Density of states near the Fermi level and maximum atomic spin moment of films with (0001) faces

I ran WC calculations in FLEUR on 13 films with (0001) faces to get their density of states near the Fermi level and maximum atomic spin moment. The table gives the results. I used structures relaxed with PBEsol as input for these calculations.

```
crystal        crystal structure                     film  DOS within 0.2 eV of the Fermi level (states/eV per atom)  max. spin moment of an atom (μB)
VSi2(0001)                P6_422                   12.6 Å                                                        0.6                               0.9
Fe3Sn(0001)                    –   8 Å, Sn at the surface                                                        0.7                               2.4
Co(0001)                       –  10 Å, Co at the surface                                                        0.9                               1.7
Co3Mo(0001)             P6_3/mmc                    8.1 Å                                                        1.1                               0.6
Co3Ir2(0001)                   –  10 Å, Ir at the surface                                                        1.1                               1.7
Ti6SnPb(0001)                  –  10 Å, Sn at the surface                                                        1.3                               0.4
Ti6InPb(0001)                  –  10 Å, In at the surface                                                        1.3                               0.5
Ti6AlPb(0001)                  –  10 Å, Al at the surface                                                        1.3                               0.5
Co3Rh2(0001)                   –  10 Å, Rh at the surface                                                        1.3                               1.8
CoNi3(0001)             P6_3/mmc                    6.0 Å                                                        1.5                               1.9
CoIr2(0001)            CdI2 type                    6.4 Å                                                        1.6                               1.7
Ni(0001)                     hcp                   16.1 Å                                                        2.0                               0.7
Pr2O3(0001)                P-3m1                    5.9 Å                                                        2.0                               1.9
```

The maximum atomic spin moment and the density of states near the Fermi level appear unrelated here. The largest maximum atomic spin moment here belongs to Fe3Sn(0001), at 2.4 μB. At the other end is Ti6SnPb(0001), with 0.4 μB.